Table of mean nearest-neighbour distance and density for crystals of space group P4/nmm

Listed here are 10 crystals of space group P4/nmm with their mean nearest-neighbour distance and density, as calculated with PBE in VASP. The mean atomic mass in the table is not a result of the calculations. It follows directly from the formula.

| crystal | mean nearest-neighbour distance (Å) | density (g/cm³) | mean atomic mass (u) |
|---|---|---|---|
| Fe2P | 2.203 | 7.00 | 47.6 |
| LaCuPO | 2.368 | 6.01 | 62.4 |
| YZnAsO | 2.415 | 5.79 | 61.3 |
| MnCuAs | 2.462 | 7.38 | 64.5 |
| EuPdPtAs2 | 2.674 | 10.06 | 120.7 |
| EuAgPdAs2 | 2.711 | 8.19 | 103.2 |
| LiZnSb | 2.809 | 5.08 | 64.7 |
| CdPtPb | 2.870 | 11.67 | 171.6 |
| Hf2Sb | 2.900 | 11.97 | 159.6 |
| LiLaBi2 | 3.102 | 8.16 | 141.0 |

I find the largest mean nearest-neighbour distance for LiLaBi2 and the smallest for Fe2P, at 3.102 Å and 2.203 Å respectively. On the whole, the mean nearest-neighbour distance is larger where the mean atomic mass is higher. Compare EuPdPtAs2 and LiZnSb. Although the mean atomic mass of EuPdPtAs2 (120.7 u) is higher than that of LiZnSb (64.7 u), the mean nearest-neighbour distance of EuPdPtAs2 (2.674 Å) is smaller than that of LiZnSb (2.809 Å).

I cannot tell from these calculations whether every one of these crystals can be made. Some are known only on paper.